# Crystals of three elements: band gaps

Using SIESTA with WC, the band gaps were calculated for 8 crystals of three elements. The table below shows what came out. Before these calculations, the crystal structures had been relaxed with PBE. The column with the mean atomic mass is different from the others, because it depends only on the formula and not on any calculation. Measured band gaps are usually larger than those calculated with WC.

| crystal | band gap (eV) | mean atomic mass (u) |
|---|---|---|
| In6Bi5Sb (Pmm2) | 0.000 | 154.6 |
| Zr3SiO8 (Pmm2) | 2.613 | 35.8 |
| VWO5 (Pmn2_1) | 0.000 | 45.0 |
| AlAsO4 (P3_121) | 3.634 | 27.7 |
| In5As2P3 (I-4m2) | 0.000 | 81.7 |
| K2SnBr6 (P4/mnc) | 1.448 | 75.1 |
| CrHg2O4 (I4/mmm) | 0.000 | 73.9 |
| HfTiO4 (P2/c) | 3.120 | 48.4 |

- It helps to compare groups. Among the 5 crystals that contain oxygen, the band gap averages 1.873 eV, whereas the remaining crystals average 0.483 eV.
- In this table, a larger band gap mostly comes with a lower mean atomic mass. We should read this as a tendency, since not every pair of crystals follows it.
- One exception is given by K2SnBr6 and VWO5, with values of band gap of 1.448 eV and 0.000 eV and values of mean atomic mass of 75.1 u and 45.0 u. Here the crystal with the larger band gap, K2SnBr6, has the higher mean atomic mass.